# Results for crystals of space group P2/m, formation energy, mean nearest-neighbour distance and density of states near the Fermi level

All 14 crystals of space group P2/m in the table were run with PBE in VASP, and the columns give formation energy, mean nearest-neighbour distance and density of states near the Fermi level.

| crystal | formation energy (eV/atom) | mean nearest-neighbour distance (Å) | DOS within 0.2 eV of the Fermi level (states/eV per atom) |
|---|---|---|---|
| NbPtTe2Se2 | -0.3583 | 2.6243 | 0.559 |
| ZrHf2NbN4 | -1.5865 | 2.2449 | 0.368 |
| ZnGaAuAs2 | 0.0530 | 2.6762 | 0.329 |
| FeMo3N4 | -0.2620 | 2.1307 | 0.593 |
| CaGa2C2 | 0.4909 | 2.1204 | 0.335 |
| TiMo3N4 | -0.7228 | 2.1586 | 0.449 |
| ZrPtAs2Cl2 | -0.4554 | 2.5103 | 0.364 |
| Al5Co2Ru3 | -0.6302 | 2.5264 | 0.642 |
| LaAlGaAu3 | -0.6248 | 2.8009 | 0.448 |
| NaW2S4 | -0.6135 | 2.5064 | 0.615 |
| Al3Pt | -0.3843 | 2.5616 | 0.281 |
| AlSbP2Cl2 | -0.2964 | 2.4039 | 0.252 |
| HfV2MoN4 | -0.9304 | 2.1405 | 0.423 |
| AlCu2Ag | -0.0411 | 2.6738 | 0.294 |

LaAlGaAu3 has the largest mean nearest-neighbour distance here (2.8009 Å), and CaGa2C2 the smallest (2.1204 Å). There's no obvious connection between density of states near the Fermi level and mean nearest-neighbour distance in these numbers. Take ZnGaAuAs2 and CaGa2C2: almost equal in density of states near the Fermi level, at 0.329 states/eV per atom and 0.335 states/eV per atom, but clearly apart in mean nearest-neighbour distance, at 2.6762 Å and 2.1204 Å.